# Zirconium-doped crystals that contain sulfur: change in volume per atom and substitution energy

Each of the 7 zirconium-doped crystals that contain sulfur below appears with its change in volume per atom and substitution energy, computed with r2SCAN in the unnamed code.

```
crystal     crystal structure                      defect  change in volume (%)  substitution energy (eV)
LaZnSbS                P4/nmm  Zr-doped, cell of 32 atoms                  −1.5                     2.049
Cu2ZnSnS4               I-42m  Zr-doped, cell of 32 atoms                   0.1                    −3.049
BaTiS4                   C2/c  Zr-doped, cell of 48 atoms                   0.9                    −0.642
In5AgSe4S4              P-42m  Zr-doped, cell of 28 atoms                   1.0                    −1.079
TiS                 NiAs type  Zr-doped, cell of 36 atoms                   1.3                    −0.035
BaNbS3               P6_3/mmc  Zr-doped, cell of 30 atoms                   1.4                    −1.898
ZnS                    P6_3mc  Zr-doped, cell of 32 atoms                   2.5                     1.102
```

No clear connection between change in volume per atom and substitution energy appears in these data. The change in volume per atom ranges from −1.5 % for Zr-doped LaZnSbS to 2.5 % for Zr-doped ZnS.

Each defect is neutral, and its energy is given for atoms exchanged with the pure elements.